For 12 crystals of space group I-42m that contain oxygen, the density, mean nearest-neighbour distance and formation energy below were computed with SevenNet-l3i5 using SevenNet. The mean atomic mass is not a calculated result but follows from the formula.

\begin{tabular}{lrrrr}
\hline
crystal & mean atomic mass (u) & density (g/cm³) & mean nearest-neighbour distance (Å) & formation energy (eV/atom) \\
\hline
LaLuY2O6 & 58.77 & 6.49 & 2.252 & -3.1755 \\
SrSn2PbO6 & 62.82 & 7.52 & 2.195 & -1.7988 \\
ScZr2AuO6 & 52.04 & 6.63 & 2.182 & -2.5623 \\
ScZr2AgO6 & 43.13 & 5.52 & 2.176 & -2.6790 \\
ScZr2CuO6 & 38.69 & 5.02 & 2.169 & -2.6017 \\
BaRu2PbO6 & 64.27 & 8.15 & 2.155 & -1.3135 \\
SrSc2ZrO6 & 36.48 & 4.74 & 2.148 & -3.1780 \\
LaYSc2O6 & 41.37 & 5.27 & 2.142 & -3.4152 \\
SrCaTi2O6 & 31.94 & 4.47 & 2.084 & -3.1305 \\
InAg2AsO4 & 58.68 & 5.72 & 2.027 & -0.7211 \\
BaTiAl2O6 & 33.52 & 5.07 & 1.963 & -2.6888 \\
RbNa3O12 & 21.65 & 2.49 & 1.688 & -0.5744 \\
\hline
\end{tabular}

No clear link between formation energy and density appears in these values.